Collected here are 14 films with (100) faces that contain ruthenium together with their mean nearest-neighbour distance, work function, density of states near the Fermi level and surface energy, as calculated in the unnamed code with r2SCAN.

| crystal | crystal structure | film | mean nearest-neighbour distance (Å) | work function (eV) | DOS within 0.2 eV of the Fermi level (states/eV per atom) | surface energy (J/m²) |
|---|---|---|---|---|---|---|
| Sc3RuC4(100) | Immm | 4.9 Å | 1.837 | 3.6 | 0.686 | 2.3 |
| Zn3Ru(100) | I4/mmm | 3.7 Å | 2.481 | 3.8 | 0.634 | 1.6 |
| Al3NiRu(100) | I4mm | 10.7 Å | 2.470 | 4.0 | 0.420 | 2.5 |
| RuSn2(100) | I4/mcm | 6.4 Å | 2.646 | 4.1 | 0.302 | 0.9 |
| ThRu2Ge2(100) | I4/mmm | 8.5 Å | 2.549 | 4.2 | 0.637 | 1.9 |
| Ru2Si(100) | Pnma | 5.2 Å | 2.429 | 4.3 | 0.943 | 2.5 |
| NiRuSiSn(100) | Pmn2_1 | 5.5 Å | 2.335 | 4.5 | 0.542 | 1.8 |
| LuRu2Si2(100) | I4/mmm | 4.2 Å | 2.456 | 4.5 | 0.951 | 2.4 |
| CaRuO3(100) | Pnma | 11.1 Å | 2.016 | 4.5 | 0.199 | 1.4 |
| Al5Cu3Ru2(100) | C2/m | 6.1 Å | 2.461 | 4.6 | 0.449 | 2.2 |
| Rh2Ru5(100) | C2/m | 8.8 Å | 2.568 | 4.8 | 1.213 | 2.9 |
| PtRu3(100) | Imm2 | 8.1 Å | 2.576 | 4.8 | 1.377 | 3.1 |
| Al3Ru4Mo(100) | I4/mmm | 4.2 Å | 2.511 | 4.8 | 1.062 | 2.6 |
| RuWO4(100) | Cmmm | 10.2 Å | 1.914 | 5.7 | 0.567 | 1.8 |

The highest density of states near the Fermi level belongs to PtRu3(100) (1.377 states/eV per atom) and the lowest to CaRuO3(100) (0.199 states/eV per atom). The density of states near the Fermi level and the surface energy largely go together: a higher density of states near the Fermi level usually comes with a higher surface energy. Not every pair fits, however. Compared with Al3NiRu(100), ThRu2Ge2(100) has the higher density of states near the Fermi level, 0.637 states/eV per atom against 0.420 states/eV per atom, and still its surface energy of 1.9 J/m² is lower than the 2.5 J/m² of Al3NiRu(100). Zn3Ru(100) and Al5Cu3Ru2(100) also go against the tendency. With 0.634 states/eV per atom for Zn3Ru(100) and 0.449 states/eV per atom for Al5Cu3Ru2(100), Zn3Ru(100) has the higher density of states near the Fermi level, and yet its surface energy of 1.6 J/m² is lower than that of Al5Cu3Ru2(100) at 2.2 J/m².